**Results for crystals of 5 elements: density, minimum direct gap, minimum optical phonon frequency and maximum zone-centre phonon frequency without LO shift**

The table lists the density, minimum direct gap, minimum optical phonon frequency and maximum zone-centre phonon frequency without LO shift of 11 crystals of 5 elements. All values come from calculations with rVV10 in the unnamed code.

```
crystal        structure  density (g/cm³)  minimum direct gap (eV)  min. optical phonon at Γ (cm⁻¹)  max. phonon at Γ, no LO shift (cm⁻¹)
Na2C2SN2O             Pm             1.80                      3.8                             48.7                               2170.38
H3C8NOF2          P2_1/c             1.83                      0.9                             43.0                               3327.35
H12C22SN2O2          P-1             1.58                      1.0                             31.8                               3178.69
NiH12C12N2Cl4        P-1             1.83                      0.6                             47.3                               3159.33
Au2C2SN2O             Pm             5.66                      1.8                             46.5                               2166.29
H2C9S2I2N2           P-1             2.83                      1.4                             26.9                               3104.72
H15C7N2ClO4           P1             1.57                      4.5                             22.8                               3349.49
Ag2C2SN2O             Pm             3.77                      2.2                             27.1                               2138.53
H11C23S2O2F5         P-1             1.76                      1.6                             35.0                               3180.44
HgH4C3NF2            P-1             4.38                      2.2                             40.0                               3131.52
HC5SIO            P2_1/c             2.74                      0.9                             11.9                               3115.95
```

No clear pattern connects the maximum zone-centre phonon frequencies without LO shift in this table with the minimum direct gaps. Na2C2SN2O and Ag2C2SN2O have nearly the same maximum zone-centre phonon frequency without LO shift (2170.38 cm⁻¹ and 2138.53 cm⁻¹) but clearly different minimum direct gaps (3.8 eV and 2.2 eV).